# Calculated formation energy and minimum direct gap for crystals that contain zirconium

We calculated the formation energy and minimum direct gap of 13 crystals that contain zirconium with PBEsol, using VASP. The results are summarized in the table.

| crystal | formation energy (eV/atom) | minimum direct gap (eV) |
|---|---|---|
| ZrRuN2 (R-3m) | −0.9129 | 0.724 |
| Zr2N2O (I4/mmm) | −2.2297 | 1.873 |
| ZrGeO4 (P-4m2) | −2.4204 | 1.084 |
| KScZr2O6 (P4/mmm) | −2.9628 | 1.984 |
| Zr3HfO8 (Pm) | −3.5743 | 4.349 |
| SrSc2ZrO6 (P4/mmm) | −2.9837 | 1.382 |
| Zr7N4O8 (P-1) | −2.8737 | 2.836 |
| Rb4ZrPtBr12 (P-3m1) | −1.4433 | 1.422 |
| MgZrN2 (Ima2) | −0.9757 | 0.353 |
| KScZr2O6 (Pmm2) | −3.1192 | 3.850 |
| BaZrSe3 (Pnma) | −1.6839 | 0.362 |
| ZrTi3O8 (P2/m) | −3.2011 | 2.006 |
| Zr2SiPbO8 (I-4m2) | −2.5778 | 2.171 |

On the whole, the minimum direct gap and the formation energy move in opposite directions: a larger minimum direct gap mostly goes with a lower formation energy. Compare Zr2SiPbO8 with SrSc2ZrO6: the minimum direct gap is 2.171 eV for Zr2SiPbO8 and 1.382 eV for SrSc2ZrO6, so Zr2SiPbO8 has the larger minimum direct gap. Its formation energy, however, is higher, −2.5778 eV/atom against −2.9837 eV/atom. At 4.349 eV, the minimum direct gap of Zr3HfO8 is the largest in the set. At the other end is MgZrN2, with 0.353 eV.